**Calculated mean nearest-neighbour distance and surface energy for films that contain barium**

The table lists 8 films that contain barium with their mean nearest-neighbour distance and surface energy. We calculated these values with PET-MAD-S 1.6+D3(BJ), using UPET.

```
crystal,crystal structure,film,mean nearest-neighbour distance (Å),surface energy (J/m²)
BaMgC2O6(11-20),R-3m,10.2 Å,1.4933,1.049
BaO2(110),I4/mmm,13.3 Å,1.8742,0.641
Ba2MgSO6(110),Fm-3m,11.0 Å,1.9339,1.484
BaZnPF(100),P4/nmm,4.2 Å,2.4275,0.850
BaGa2As2(010),P2_1/c,15.2 Å,2.5937,1.011
Ba2S3(110),I4_1md,4.3 Å,2.6188,0.502
BaAl2Te4(100),I422,12.7 Å,2.7577,0.299
BaSrBi(100),Imm2,7.7 Å,3.4826,0.539
```

Ba2MgSO6(110) has the highest surface energy in the table, at 1.484 J/m². BaAl2Te4(100) has the lowest, at 0.299 J/m². A larger mean nearest-neighbour distance usually goes with a lower surface energy in this set. Compare BaGa2As2(010) with BaO2(110). The mean nearest-neighbour distance is larger for BaGa2As2(010) (2.5937 Å against 1.8742 Å). The surface energy is higher for BaGa2As2(010) (1.011 J/m² against 0.641 J/m²). The 3 crystals that contain oxygen have a mean surface energy of 1.058 J/m². The remaining crystals average 0.640 J/m².